# Computed values for crystals of space group Cmc2_1 that contain oxygen: lattice parameter c and volume per atom

Calculations with PET-MAD-S 1.6+D3(BJ) in UPET 0.3.1 gave the lattice parameter c and volume per atom of 6 crystals of space group Cmc2_1 that contain oxygen. The table below shows the results. The mean atomic mass depends only on the formula. The calculations do not affect it.

```json
[
  {"crystal": "Li2SiO3", "c (Å)": 4.6377, "volume per atom (Å³)": 9.524, "mean atomic mass (u)": 15.0},
  {"crystal": "ScHO2", "c (Å)": 4.0350, "volume per atom (Å³)": 10.374, "mean atomic mass (u)": 19.5},
  {"crystal": "Si2N2O", "c (Å)": 4.8485, "volume per atom (Å³)": 11.764, "mean atomic mass (u)": 20.0},
  {"crystal": "GaInO3", "c (Å)": 5.1380, "volume per atom (Å³)": 12.335, "mean atomic mass (u)": 46.5},
  {"crystal": "Na2GeO3", "c (Å)": 4.8499, "volume per atom (Å³)": 13.472, "mean atomic mass (u)": 27.8},
  {"crystal": "LaTaO4", "c (Å)": 5.6262, "volume per atom (Å³)": 13.478, "mean atomic mass (u)": 64.0}
]
```

LaTaO4 has the largest lattice parameter c in the table (5.6262 Å). The smallest belongs to ScHO2 (4.0350 Å). Crystals with a larger lattice parameter c mostly have a higher mean atomic mass as well. Li2SiO3 and ScHO2 are an exception. Li2SiO3 has the larger lattice parameter c (4.6377 Å against 4.0350 Å). Yet its mean atomic mass is lower, at 15.0 u against 19.5 u.